Crystals that contain molybdenum: computed mean nearest-neighbour distance, density of states near the Fermi level and density

For 14 crystals that contain molybdenum, the mean nearest-neighbour distance, density of states near the Fermi level and density were calculated with AM05 using VASP 6.6.1. The values are given below.

```
crystal    structure  mean nearest-neighbour distance (Å)  DOS within 0.2 eV of the Fermi level (states/eV per atom)  density (g/cm³)
Cs2MoCl6       Fm-3m                                 2.67                                                       0.75            3.290
MoC2          P6_222                                 2.12                                                       0.35            7.831
ZrMoCN           R3m                                 2.19                                                       0.36            8.046
ZrMoN2        P4/mmm                                 2.20                                                       0.62            8.295
TiCo2Mo         Cmmm                                 2.57                                                       1.05            8.730
MoC        rock salt                                 2.16                                                       0.61            8.868
NbMoN2         P-3m1                                 2.17                                                       0.38            8.896
NbMo2N3        P-3m1                                 2.14                                                       0.64            8.956
MoN        NiAs type                                 2.16                                                       0.45            9.376
TaNbMoC2         R3m                                 2.14                                                       0.51           10.748
Ta2MoCN2        Amm2                                 2.05                                                       0.18           12.373
TaCo2Mo         Cmmm                                 2.62                                                       0.93           12.613
WMoN2           Imm2                                 2.15                                                       0.50           12.841
Ta3NbWMo3       Cmm2                                 2.74                                                       0.66           14.094
```

Density of states near the Fermi level and mean nearest-neighbour distance follow each other loosely: the crystals with a higher density of states near the Fermi level are mostly those with a larger mean nearest-neighbour distance. A counterexample is given by NbMo2N3 and ZrMoCN. Although NbMo2N3 has the higher density of states near the Fermi level (0.64 states/eV per atom against 0.36 states/eV per atom), a smaller mean nearest-neighbour distance is obtained for it (2.14 Å against 2.19 Å).